For 8 crystals of two elements I calculated the estimated Vickers hardness, elastic constant C11 and longitudinal speed of sound with rev-vdW-DF2 in CP2K. The results are in the table that follows.

| crystal | estimated Vickers hardness (GPa) | C11 (GPa) | longitudinal speed of sound (km/s) |
|---|---|---|---|
| BN (zinc blende) | 57.3 | 774.92 | 15.9 |
| SiC3 (P-4m2) | 40.2 | 638.97 | 13.8 |
| BAs (zinc blende) | 18.7 | 263.21 | 7.6 |
| SnC (zinc blende) | 12.9 | 188.49 | 5.9 |
| AlAs (zinc blende) | 6.1 | 104.32 | 5.8 |
| GaAs (zinc blende) | 5.7 | 96.24 | 4.7 |
| GaSb (zinc blende) | 4.2 | 69.51 | 3.9 |
| InSb (zinc blende) | 2.6 | 53.13 | 3.4 |

Every crystal holds the same position whether the table is sorted by elastic constant C11 or by longitudinal speed of sound. I find the highest elastic constant C11 for BN, 774.92 GPa, and the lowest elastic constant C11 for InSb, 53.13 GPa.